## Crystals that contain carbon and their calculated volume per atom and density

The volume per atom and density given here for 12 crystals that contain carbon were obtained by calculation, with AM05 as the method and VASP as the code.

```
crystal     structure  volume per atom (Å³)  density (g/cm³)
Si2GeC             Cm                 14.90            3.922
ZrVC2            R-3m                 10.62            6.498
SnC       zinc blende                 15.93            6.814
Zn2C     antifluorite                 11.26            7.017
ZnNi3C          Pm-3m                 10.28            8.192
Nb3CN2         P6_322                 10.74            8.217
CrRuCN         P6_3mc                  8.86            8.394
Ni2C           I4/mcm                  8.38            8.544
TaRuCN            R3m                 10.55           12.123
Hf4CN3           Cmmm                 11.51           13.854
HfWC2            R-3m                 11.00           14.575
W2C              Pbcn                 12.20           17.222
```

Within this set of crystals, the volume per atom does not depend on the density in any evident manner. Density is the ratio of the mean atomic mass to the volume per atom. For masses in u and volumes in Å³, this ratio times 1.6605 is the density in g/cm³.